## Sodium-doped crystals compared by change in volume per atom, distance to the site's neighbours and substitution energy

Using the unnamed code with r2SCAN, we computed the change in volume per atom, distance to the site's neighbours and substitution energy of 9 sodium-doped crystals. The table summarizes the results.

```
crystal,crystal structure,defect,change in volume (%),mean distance to neighbours (Å),substitution energy (eV)
HfW2,cubic Laves,"Na-doped, cell of 24 atoms",0.056,3.1918,4.9
K2PdCl4,P4/mmm,"Na-doped, cell of 28 atoms",-2.218,3.0977,0.6
CdSbS2Br,C2/m,"Na-doped, cell of 30 atoms",-0.259,2.8464,0.1
InAs,zinc blende,"Na-doped, cell of 32 atoms",0.823,2.7610,2.0
SrSiO3,cubic perovskite,"Na-doped, cell of 40 atoms",-1.111,2.5708,4.4
TaNO,C2/m,"Na-doped, cell of 48 atoms",3.478,2.5244,7.2
TiO2,I4_1/amd,"Na-doped, cell of 54 atoms",3.088,2.2825,9.8
Ta2O5,C2/c,"Na-doped, cell of 28 atoms",3.933,2.2471,13.4
GeO2,P4_2/mnm,"Na-doped, cell of 48 atoms",2.518,2.0955,7.9
```

Broadly, a higher substitution energy goes with a larger change in volume per atom in this set. Despite a substitution energy of 4.9 eV, higher than the 2.0 eV of Na-doped InAs, Na-doped HfW2 has a change in volume per atom of 0.056 %, which is smaller than the 0.823 % of Na-doped InAs. The largest change in volume per atom in the table belongs to Na-doped Ta2O5 (3.933 %), the smallest to Na-doped K2PdCl4 (-2.218 %). Taken as a group, the 5 crystals that contain oxygen have a mean change in volume per atom of 2.381 %, while the others have one of -0.400 %.

Each defect is neutral, with its energy given for atoms exchanged with the pure elements.